# Exercise: maximum atomic spin moment and gap between filled and empty levels of point defects in crystals that contain yttrium

The maximum atomic spin moment and gap between filled and empty levels of 8 point defects in crystals that contain yttrium are given below. These values come from calculations with r2SCAN in GPAW.

```
crystal	crystal structure	defect	max. spin moment of an atom (μB)	gap between filled and empty levels (eV)
YScInN3	Cm	C-doped, cell of 24 atoms	0.2	0.0
Y2PF3	Cmmm	Si-doped, cell of 24 atoms	0.2	1.0
Na3CaYSe4	P-43m	Y vacancy, cell of 35 atoms	0.2	0.0
YAlO3	R32	Hf-doped, cell of 40 atoms	0.4	0.9
Y2ScAlO6	R-3	Y vacancy, cell of 39 atoms	0.4	0.4
YTaGe2O8	I-4m2	Ge vacancy (site 2 of 2), cell of 35 atoms	0.5	1.2
LuYTa2O8	C2	Ir-doped, cell of 24 atoms	1.1	0.3
YF3	ReO3 type	Mn-doped, cell of 32 atoms	3.8	0.0
```

We look for a trend between the maximum atomic spin moment and the gap between filled and empty levels. This table shows none.